**Crystals that contain oxygen, calculated density, electronic permittivity, lattice thermal conductivity at 300 K and maximum zone-centre phonon frequency without LO shift**

The table below lists the density, electronic permittivity, lattice thermal conductivity at 300 K and maximum zone-centre phonon frequency without LO shift of 6 crystals that contain oxygen, calculated with r2SCAN in the unnamed plane-wave code.

| crystal | structure | density (g/cm³) | electronic relative permittivity | lattice thermal conductivity at 300 K (W/(m K)) | max. phonon at Γ, no LO shift (cm⁻¹) |
|---|---|---|---|---|---|
| Lu2Si2O7 | C2/m | 6.2 | 3.10 | 9.97 | 1107.73 |
| LaVO4 | I4_1/amd | 4.6 | 3.91 | 8.11 | 883.82 |
| HfTi3O8 | C222 | 5.2 | 5.42 | 4.23 | 842.91 |
| GeO2 | Pbcn | 6.3 | 4.11 | 28.61 | 820.68 |
| Ba2ScTaO6 | Fm-3m | 7.1 | 4.55 | 7.43 | 812.48 |
| Ba2HfTiO6 | Fm-3m | 7.3 | 5.04 | 7.57 | 786.41 |

The electronic permittivity ranged from 3.10 for Lu2Si2O7 to 5.42 for HfTi3O8. In most cases, the crystals with the higher lattice thermal conductivity at 300 K showed the lower electronic permittivity. The trend did not hold for GeO2 compared with Lu2Si2O7. Although GeO2 had the higher lattice thermal conductivity at 300 K (28.61 W/(m K) versus 9.97 W/(m K)), its electronic permittivity (4.11) was higher than that of Lu2Si2O7 (3.10).